For 14 crystals that contain carbon, the table gives bulk modulus and basal-plane Drude plasma energy. The values come from PBEsol calculations run in the unnamed plane-wave code.

| crystal | structure | bulk modulus (GPa) | basal-plane Drude plasma energy (eV) |
|---|---|---|---|
| Ta3VC2 | P3m1 | 259.4 | 2.6 |
| HfTiC2 | P4/mmm | 251.5 | 3.5 |
| Zr2PC | P-3m1 | 176.3 | 3.7 |
| Hf2PC | P-3m1 | 185.6 | 3.8 |
| ZrNbMoC2 | R3m | 233.2 | 3.9 |
| HfTaC | R3m | 197.0 | 4.4 |
| TaAlC2 | R-3m | 261.1 | 5.1 |
| Hf2TaC3 | P-3m1 | 280.6 | 5.2 |
| TaNbMoC2 | R3m | 290.1 | 5.3 |
| LaC2 | I4/mmm | 101.9 | 5.4 |
| ZrHfAsC | P4/mmm | 169.6 | 5.5 |
| TaSiC2 | R-3m | 292.8 | 5.5 |
| GaMo2C | R3m | 213.7 | 5.8 |
| TaSiC2 | P-6m2 | 217.3 | 6.1 |

Bulk modulus ranges from 101.9 GPa for LaC2 up to 292.8 GPa for TaSiC2 (R-3m). Across these crystals, knowing the bulk modulus says little about the basal-plane Drude plasma energy.